**The longitudinal speed of sound, Poisson's ratio and minimum optical phonon frequency of crystals that contain sulfur**

For 15 crystals that contain sulfur, we calculated the longitudinal speed of sound, Poisson's ratio and minimum optical phonon frequency with PET-OMat-S+D3(BJ) in UPET, and the results are listed in the table.

| crystal | structure | longitudinal speed of sound (km/s) | Poisson's ratio | min. optical phonon at Γ (cm⁻¹) |
|---|---|---|---|---|
| Hg3TeSeS | P3m1 | 2.824 | 0.3754 | 11.1 |
| Sc4CdAs4S | R3m | 4.098 | 0.4669 | 12.9 |
| Mg6Te2Se3S | P3m1 | 4.275 | 0.3784 | 20.2 |
| ZnHg2SeS2 | P3m1 | 3.429 | 0.3545 | 23.0 |
| In3BiS6 | P2_1/m | 3.543 | 0.2795 | 30.9 |
| Zn4Te3S | Cm | 3.928 | 0.3095 | 32.1 |
| BeCd5SeS5 | Cm | 4.212 | 0.3602 | 37.0 |
| LuScB2S6 | R-3 | 5.589 | 0.3235 | 39.8 |
| CdS | wurtzite | 4.092 | 0.3758 | 40.4 |
| Sb2TeSeS | C2/m | 2.984 | 0.2779 | 43.0 |
| Mg4Te2SeS | P-42m | 4.305 | 0.3670 | 51.2 |
| ZnBe3Te2S2 | R3m | 5.361 | 0.2527 | 54.8 |
| Zn6TeS5 | C2 | 4.952 | 0.3053 | 67.8 |
| Zn3BeSeS3 | R3m | 5.484 | 0.2913 | 82.0 |
| Ga4SeC2S | I-4 | 5.977 | 0.2386 | 103.4 |

If we sort the table by Poisson's ratio, Sc4CdAs4S comes out on top with 0.4669 and Ga4SeC2S at the bottom with 0.2386. In most cases, going to a crystal with a higher Poisson's ratio brings a lower minimum optical phonon frequency. The tendency does not hold everywhere. Take Mg4Te2SeS and In3BiS6: Mg4Te2SeS has the higher Poisson's ratio, 0.3670 against 0.2795, but its minimum optical phonon frequency of 51.2 cm⁻¹ is higher than the 30.9 cm⁻¹ of In3BiS6. The 3 crystals that contain cadmium have a mean Poisson's ratio of 0.4010. For the others the mean is 0.3128.